I calculated the mean nearest-neighbour distance, elastic constant C12 and transverse speed of sound for 13 crystals that contain phosphorus with GFN1-xTB, using tblite, and put the results in the table below.

| crystal | mean nearest-neighbour distance (Å) | C12 (GPa) | transverse speed of sound (km/s) |
|---|---|---|---|
| In7As5P2 (R3m) | 2.61 | 45.6 | 1.74 |
| In5As2P3 (R3m) | 2.59 | 48.1 | 1.97 |
| In5AsP4 (I-4) | 2.59 | 48.8 | 2.16 |
| Ga2In3AsP4 (R3m) | 2.50 | 47.4 | 2.53 |
| AlGa4As4P (R3m) | 2.46 | 39.1 | 2.61 |
| Al2In3P5 (R3m) | 2.48 | 50.0 | 2.73 |
| Ga5As2P3 (R3m) | 2.45 | 40.8 | 2.88 |
| Al5As3P2 (R3m) | 2.39 | 47.5 | 3.13 |
| GaAlP2 (R3m) | 2.41 | 45.2 | 3.56 |
| Al4AsP3 (P-43m) | 2.40 | 53.9 | 3.66 |
| Al5AsP4 (I-4) | 2.40 | 45.1 | 3.76 |
| B4AsP3 (R3m) | 1.99 | 72.6 | 6.11 |
| B4P3N (P-43m) | 1.80 | 110.4 | 7.28 |

The transverse speed of sound ranges from 1.74 km/s for In7As5P2 up to 7.28 km/s for B4P3N. Crystals with a higher transverse speed of sound mostly have a smaller mean nearest-neighbour distance, though not in every case. A case that breaks the pattern is Al4AsP3. Its transverse speed of sound is higher than that of Al5As3P2 (3.66 km/s vs. 3.13 km/s), and still its mean nearest-neighbour distance is larger, 2.40 Å against 2.39 Å for Al5As3P2. For the 5 crystals that contain indium, the mean transverse speed of sound is 2.23 km/s. For all the others it is 4.12 km/s.